**Minimum direct gaps in crystals of space group Fm-3m that contain oxygen**

Below are minimum direct gaps for 9 crystals of space group Fm-3m that contain oxygen. The values come from revPBE calculations run in FLEUR. The crystal structures were relaxed beforehand with PBEsol. The mean atomic mass is not a calculated result. It follows from the formula.

```
crystal    mean atomic mass (u)  minimum direct gap (eV)
BaSrZr2O6                  50.3                    3.350
Sr2ZrHfO6                  54.1                    3.633
Ca2HfSnO6                  47.3                    3.928
La2ScInO6                  53.4                    2.779
La2ScBiO6                  62.8                    0.217
Sr2HfSnO6                  56.8                    4.223
La2ScGaO6                  48.8                    3.276
BaSrTi2O6                  41.7                    1.886
SrTi2PbO6                  48.7                    2.007
```

Here the minimum direct gap varies without a clear connection to the mean atomic mass. Of all entries, Sr2HfSnO6 shows the largest minimum direct gap (4.223 eV) and La2ScBiO6 the smallest (0.217 eV). Mean minimum direct gap: 3.928 eV for the 3 crystals that contain hafnium, 2.252 eV for the others.

Whether every one of these crystals can be made is not shown by such calculations. Some are known only on paper.